Here are change in volume per atom and distance to the site's neighbours for 11 point defects in crystals that contain cobalt. Every value was calculated with PET-OMat-S, using UPET.

| crystal | crystal structure | defect | change in volume (%) | mean distance to neighbours (Å) |
|---|---|---|---|---|
| CoPtO2 | R-3m | Ni-doped, cell of 28 atoms | 1.226 | 1.99 |
| Co2NiSi6 | I4/mmm | Pt-doped, cell of 45 atoms | 1.623 | 2.47 |
| LuGa5Co | P4/mmm | Al-doped, cell of 28 atoms | −0.138 | 2.49 |
| CoSbS | P2_13 | Cl-doped, cell of 24 atoms | 1.112 | 2.49 |
| FeCo | R-3m | Rh-doped, cell of 32 atoms | 0.962 | 2.56 |
| CoRuSi | P-62m | 16.7% Ni | −2.256 | 2.56 |
| TiCoMo | Ima2 | Zn-doped, cell of 24 atoms | 1.182 | 2.58 |
| Al2CoAg | P4/mmm | Sn-doped, cell of 32 atoms | 2.446 | 2.62 |
| AlCo | WC type | Ru-doped, cell of 36 atoms | 0.869 | 2.63 |
| Co5Ir5Ru2 | P3m1 | 6.67% Pt | 0.270 | 2.66 |
| Zr2InCo2 | P4/mbm | 25% Na | 2.051 | 2.86 |

There's no obvious connection between change in volume per atom and distance to the site's neighbours in these numbers. Of all entries, Sn-doped Al2CoAg shows the largest change in volume per atom, 2.446 %, and CoRuSi with 16.7% Ni the smallest, −2.256 %.